Results for crystals of space group P2/m: shear modulus, density, volume per atom and maximum zone-centre phonon frequency without LO shift

I ran PET-OMat-S calculations in UPET for 12 crystals of space group P2/m, and the table gives the resulting shear modulus, density, volume per atom and maximum zone-centre phonon frequency without LO shift.

```
crystal       shear modulus (GPa)  density (g/cm³)  volume per atom (Å³)  max. phonon at Γ, no LO shift (cm⁻¹)
Ti4HCl                       40.0             4.40                  14.3                                   858
HfV7N8                      130.3             7.30                   9.2                                   663
WMo3N4                      217.9            10.87                  10.1                                   600
YScIn2N4                     85.2             6.66                  13.1                                   573
Zr6HfVN8                    129.2             7.87                  11.7                                   570
Y6ScInN8                    106.2             5.92                  14.1                                   559
ZrTi2WN4                    126.5             8.55                  10.4                                   556
Al3Cu2Ru5                    82.2             8.90                  13.3                                   334
TiTa2VGe4                    40.8             8.96                  17.4                                   285
CoCu                         66.6             8.97                  11.3                                   266
CoOsSb4                      71.5             9.57                  21.3                                   254
Fe3Cu4Pd3Pt2                 54.9            11.47                  13.6                                   222
```

WMo3N4 had the highest shear modulus in the table (217.9 GPa), and Ti4HCl had the lowest shear modulus (40.0 GPa). Crystals with a larger volume per atom mostly had a lower shear modulus. Y6ScInN8 and CoCu did not fit this. The volume per atom of Y6ScInN8 was larger (14.1 Å³ against 11.3 Å³), but its shear modulus was higher, 106.2 GPa against 66.6 GPa. Whether all of these crystals can be made was not something the calculations could show, and a few exist only on paper.